**The mean nearest-neighbour distance, formation energy and density of crystals of space group P4/mmm**

Calculations with SevenNet-0 in SevenNet yield the mean nearest-neighbour distance, formation energy and density of the 15 crystals of space group P4/mmm in the table. The column of mean atomic mass is derived from the formula rather than calculated.

| crystal | mean nearest-neighbour distance (Å) | mean atomic mass (u) | formation energy (eV/atom) | density (g/cm³) |
|---|---|---|---|---|
| SmY2ClO4 | 2.3800 | 53.5 | −3.253 | 5.03 |
| BaSrTi2O6 | 2.1468 | 41.7 | −3.154 | 5.45 |
| BaHfSnPbO6 | 2.2491 | 73.8 | −2.407 | 8.45 |
| Ti2SnPbO6 | 2.1402 | 51.8 | −2.278 | 6.92 |
| BaSrO4 | 1.8954 | 48.2 | −1.887 | 4.99 |
| TiSnSO2 | 2.2224 | 46.1 | −1.695 | 5.12 |
| Sc4AlGaN6 | 2.1343 | 30.0 | −1.481 | 4.64 |
| Sr2CeWS6 | 2.6252 | 69.2 | −1.238 | 4.47 |
| Al4Ni3Rh | 2.5172 | 48.4 | −0.779 | 6.45 |
| ScAl2GaP4 | 2.5477 | 36.6 | −0.627 | 3.54 |
| ScZn2Ge | 2.8108 | 62.1 | −0.450 | 6.09 |
| Zn2Sn2TeSe3 | 2.8789 | 91.6 | −0.336 | 6.16 |
| LiErAg2 | 3.0185 | 97.5 | −0.227 | 7.71 |
| AlNi6Cu | 2.4977 | 55.3 | −0.212 | 8.28 |
| NbCo2Ru | 2.6123 | 78.0 | −0.111 | 9.94 |

The mean atomic mass and the mean nearest-neighbour distance tend to increase together across the table. The tendency does not hold for Ti2SnPbO6 and ScAl2GaP4: the mean atomic mass of Ti2SnPbO6 is higher (51.8 u against 36.6 u), but its mean nearest-neighbour distance, 2.1402 Å, is smaller than that of ScAl2GaP4, 2.5477 Å. BaHfSnPbO6 and Al4Ni3Rh form another exception. Although the mean atomic mass of BaHfSnPbO6 is higher (73.8 u against 48.4 u), its mean nearest-neighbour distance is smaller (2.2491 Å against 2.5172 Å). Of the crystals listed, LiErAg2 has the largest mean nearest-neighbour distance, at 3.0185 Å, and BaSrO4 the smallest mean nearest-neighbour distance, at 1.8954 Å.